The following table contains calculated minimum optical phonon frequency and Young's modulus for 11 crystals of space group P3m1. The calculations used r2SCAN as implemented in the unnamed code.

```
crystal      min. optical phonon at Γ (cm⁻¹)  Young's modulus (GPa)
V2WCN2                                   184                    640
ZrAl2W3C2                                 64                    302
SiGe7                                     54                    137
Al2CuPt                                   80                    128
TiAlAg                                    70                    118
TaNbGe                                   132                    101
GaIn2As2P                                 32                     87
GaAlSb2                                   47                     82
AlGa3In2Sb6                               27                     71
MgZnHgO3                                  23                     70
ZnCdO2                                    25                     70
```

The Young's modulus and the minimum optical phonon frequency tend to increase together across the table. Although ZrAl2W3C2 has a higher Young's modulus than TaNbGe (302 GPa and 101 GPa), its minimum optical phonon frequency of 64 cm⁻¹ is lower than the 132 cm⁻¹ of TaNbGe.